Fermi velocity and density of states near the Fermi level of crystals of space group I4/mmm

Calculated values (SCAN, GPAW 26.7.0) of the Fermi velocity and density of states near the Fermi level for 13 crystals of space group I4/mmm follow. All calculations use structures relaxed earlier with PBEsol. No calculation lies behind the mean atomic mass. The formula fixes it.

| crystal | mean Fermi velocity (×10⁵ m/s) | mean atomic mass (u) | DOS within 0.2 eV of the Fermi level (states/eV per atom) |
|---|---|---|---|
| Re2Pb | 4.78 | 193.2 | 0.6 |
| Hf2Ag | 5.03 | 155.0 | 0.4 |
| ZnRe2 | 5.30 | 145.9 | 0.4 |
| Re2Si | 6.94 | 133.5 | 0.4 |
| AlRe2 | 4.80 | 133.1 | 0.5 |
| TaSi2 | 8.01 | 79.0 | 0.3 |
| Fe2Pd | 3.52 | 72.7 | 0.8 |
| Si2Sn | 13.17 | 58.3 | 0.4 |
| Al3Ag | 13.59 | 47.2 | 0.3 |
| Al3Cu | 13.01 | 36.1 | 0.3 |
| VSi2 | 5.33 | 35.7 | 0.4 |
| Al3Ni | 6.87 | 34.9 | 0.5 |
| TiAl3 | 4.96 | 32.2 | 0.4 |

The tendency is clear but not strict: a higher Fermi velocity usually means a lower density of states near the Fermi level. Al3Ni goes against this: its Fermi velocity is higher than that of TiAl3 (6.87 ×10⁵ m/s against 4.96 ×10⁵ m/s), yet its density of states near the Fermi level is higher (0.5 states/eV per atom against 0.4 states/eV per atom). The highest Fermi velocity in the table belongs to Al3Ag (13.59 ×10⁵ m/s), the lowest to Fe2Pd (3.52 ×10⁵ m/s).